Here, 14 crystals of two elements are listed with their density and mean nearest-neighbour distance. Each value was computed with PBE+D3(BJ) in VASP 6.6.1.

```
crystal     structure  density (g/cm³)  mean nearest-neighbour distance (Å)
TlBi           P4/mmm             11.2                                 3.40
InSb             C2/m              7.4                                 3.22
PtTe        NiAs type             12.5                                 2.80
In2Se3          P-3m1              6.1                                 2.72
Al2Au    antifluorite              7.8                                 2.59
ZrSe3          P2_1/m              5.9                                 2.56
NbS2           P6_3mc              4.7                                 2.47
Au4Si3           R-3m             11.9                                 2.46
CuBr2            C2/m              5.1                                 2.42
MoS2             R-3m              5.3                                 2.42
TiCl3        P6_3/mcm              2.7                                 2.40
AsP2           P2_1/m              4.3                                 2.33
Sn3N4          P6_3/m              5.8                                 2.04
BeO         rock salt              3.5                                 1.81
```

In most cases, a higher density goes with a larger mean nearest-neighbour distance. The trend does not hold for Au4Si3 and In2Se3. Au4Si3 has a density of 11.9 g/cm³, while In2Se3 has 6.1 g/cm³. However, Au4Si3 has a mean nearest-neighbour distance of 2.46 Å, which is smaller than the 2.72 Å of In2Se3. The largest mean nearest-neighbour distance in the table belongs to TlBi (3.40 Å). The smallest mean nearest-neighbour distance belongs to BeO (1.81 Å).